Crystals of space group P3m1: estimated Vickers hardness and transverse speed of sound

The table we put together listed the estimated Vickers hardness and transverse speed of sound of 12 crystals of space group P3m1, all calculated with r2SCAN in the unnamed code.

<table>
<tr><th>crystal</th><th>estimated Vickers hardness (GPa)</th><th>transverse speed of sound (km/s)</th></tr>
<tr><td>AlIn3Sb3N</td><td>2.19</td><td>1.626</td></tr>
<tr><td>Al3GaIn2Sb6</td><td>4.28</td><td>2.400</td></tr>
<tr><td>Ge11Sn</td><td>7.27</td><td>3.005</td></tr>
<tr><td>Al2SbAs</td><td>5.53</td><td>3.030</td></tr>
<tr><td>GaIn3N4</td><td>9.50</td><td>3.061</td></tr>
<tr><td>GaAlAs2</td><td>6.83</td><td>3.175</td></tr>
<tr><td>AlIn3N4</td><td>9.73</td><td>3.220</td></tr>
<tr><td>Al6SbAs5</td><td>6.38</td><td>3.331</td></tr>
<tr><td>Si2Ge3Sn</td><td>7.75</td><td>3.342</td></tr>
<tr><td>Ga3InN4</td><td>13.74</td><td>3.779</td></tr>
<tr><td>InAlN2</td><td>11.86</td><td>3.796</td></tr>
<tr><td>GaAlP2</td><td>8.03</td><td>4.062</td></tr>
</table>

When we lined up estimated Vickers hardness against transverse speed of sound, the crystals with a higher estimated Vickers hardness mostly had a higher transverse speed of sound too, though not in every case. Take GaIn3N4 and Al6SbAs5. GaIn3N4 had a higher estimated Vickers hardness (9.50 GPa vs. 6.38 GPa) but a lower transverse speed of sound (3.061 km/s vs. 3.331 km/s), which went against the trend.